**Computed density, mean nearest-neighbour distance and formation energy of crystals that contain silicon**

We run VASP 6.6.1 with PBEsol on 11 crystals that contain silicon and report their calculated density, mean nearest-neighbour distance and formation energy in the table.

```
crystal      structure  density (g/cm³)  mean nearest-neighbour distance (Å)  formation energy (eV/atom)
NiAgPt2Si4          Pm             9.56                                2.388                      −0.421
Ni8Si5Ge3           Pm             6.98                                2.286                      −0.498
ZrMo2Si2        I4/mmm             6.98                                2.500                      −0.418
La4Mn3CoSi4       Pmm2             6.33                                2.566                      −0.571
SiGe2Pb          P-4m2             6.12                                2.508                       0.223
ZrSiO4          P2_1/c             5.05                                1.825                      −3.028
SiGe5             Imm2             4.87                                2.417                       0.007
CaCu2Si2        I4/mmm             4.70                                2.510                      −0.449
ZrSiGeC           P3m1             4.68                                2.091                      −0.111
Si4Ge3Sn         P-43m             4.12                                2.436                       0.074
Si4Ge3C             Pm             3.87                                2.189                       0.288
```

Of all entries, La4Mn3CoSi4 has the largest mean nearest-neighbour distance, at 2.566 Å, and ZrSiO4 has the smallest, at 1.825 Å. Sorting by the density leaves the mean nearest-neighbour distance without any clear pattern.